# Calculated volume per atom, density of states near the Fermi level and maximum zone-centre phonon frequency without LO shift for crystals that contain cadmium

The values in the table are computed ones: the volume per atom, density of states near the Fermi level and maximum zone-centre phonon frequency without LO shift of 6 crystals that contain cadmium, from PBEsol runs in VASP 6.6.1.

| crystal | structure | volume per atom (Å³) | DOS within 0.2 eV of the Fermi level (states/eV per atom) | max. phonon at Γ, no LO shift (cm⁻¹) |
|---|---|---|---|---|
| Cr6CdGe | Pm-3 | 12.413 | 0.7 | 303.4 |
| Cd3BN3 | P4/mmm | 13.299 | 0.1 | 1667.4 |
| CdCoIrSi | P4mm | 13.506 | 0.5 | 383.6 |
| MgCd | CsCl type | 20.587 | 0.3 | 184.9 |
| CdSnP2 | R3m | 25.323 | 0.1 | 325.4 |
| SrCd2Sb2 | P-3m1 | 29.733 | 0.0 | 140.2 |

A lower density of states near the Fermi level is usually found in the crystals with a larger volume per atom, although not in every case. An example that breaks the trend is MgCd, which has a larger volume per atom than Cd3BN3 (20.587 Å³ and 13.299 Å³) but a density of states near the Fermi level that is higher (0.3 states/eV per atom and 0.1 states/eV per atom).

The largest volume per atom belongs to SrCd2Sb2 (29.733 Å³), the smallest volume per atom to Cr6CdGe (12.413 Å³). Cd3BN3 and CdCoIrSi have almost the same volume per atom, 13.299 Å³ and 13.506 Å³, but their density of states near the Fermi level differs clearly, 0.1 states/eV per atom against 0.5 states/eV per atom.